The table lists the volume per atom, maximum zone-centre phonon frequency without LO shift and minimum optical phonon frequency of 7 crystals of three elements. All values were calculated with r2SCAN in GPAW.

| crystal | structure | volume per atom (Å³) | max. phonon at Γ, no LO shift (cm⁻¹) | min. optical phonon at Γ (cm⁻¹) |
|---|---|---|---|---|
| WSiC2 | P3m1 | 11.650 | 778.2 | 159.2 |
| Ni2SiGe | Heusler | 11.813 | 227.0 | 127.7 |
| LiAl2Pd | Heusler | 13.996 | 442.2 | 200.0 |
| Li2MgCd | F-43m | 19.263 | 336.3 | 158.3 |
| Li2CdPb | Heusler | 19.692 | 284.2 | 67.8 |
| BaCd2P2 | P-3m1 | 25.806 | 260.1 | 68.0 |
| Y4As2Te3 | P-6m2 | 31.760 | 219.6 | −39.6 |

The largest volume per atom in the table is that of Y4As2Te3. The smallest is that of WSiC2. The minimum optical phonon frequency and the volume per atom tend to move in opposite directions. A higher minimum optical phonon frequency mostly comes with a smaller volume per atom. One exception is LiAl2Pd against WSiC2. LiAl2Pd has the higher minimum optical phonon frequency (200.0 cm⁻¹ against 159.2 cm⁻¹). Yet its volume per atom is larger: 13.996 Å³ against 11.650 Å³.

Negative values in the phonon table are not physical frequencies. They represent imaginary frequencies. An imaginary frequency tells us that the structure cannot remain stable as it is.